Calculated elastic constant C11 and c-axis thermal expansion coefficient at 300 K are given below for 6 crystals of space group P-6m2. All values were obtained with PBEsol using Quantum ESPRESSO 7.5.

\begin{tabular}{lrr}
\hline
crystal & C11 (GPa) & c-axis thermal expansion coefficient at 300 K (×10⁻⁶/K) \\
\hline
BaAgAs & 116.44 & 21.27 \\
BaLiAs & 77.85 & 18.59 \\
Al3Rh & 171.27 & 8.40 \\
LaScO3 & 157.28 & 8.28 \\
LaYO3 & 137.43 & 5.72 \\
SiC & 475.44 & 1.92 \\
\hline
\end{tabular}

There is a broad tendency for the elastic constant C11 to fall as the c-axis thermal expansion coefficient at 300 K rises, with some exceptions. Al3Rh does not follow this pattern: its c-axis thermal expansion coefficient at 300 K is larger than that of LaYO3 (8.40 ×10⁻⁶/K against 5.72 ×10⁻⁶/K), yet its elastic constant C11 is higher (171.27 GPa against 137.43 GPa). SiC has the highest elastic constant C11 in the table, at 475.44 GPa, while BaLiAs has the lowest, at 77.85 GPa.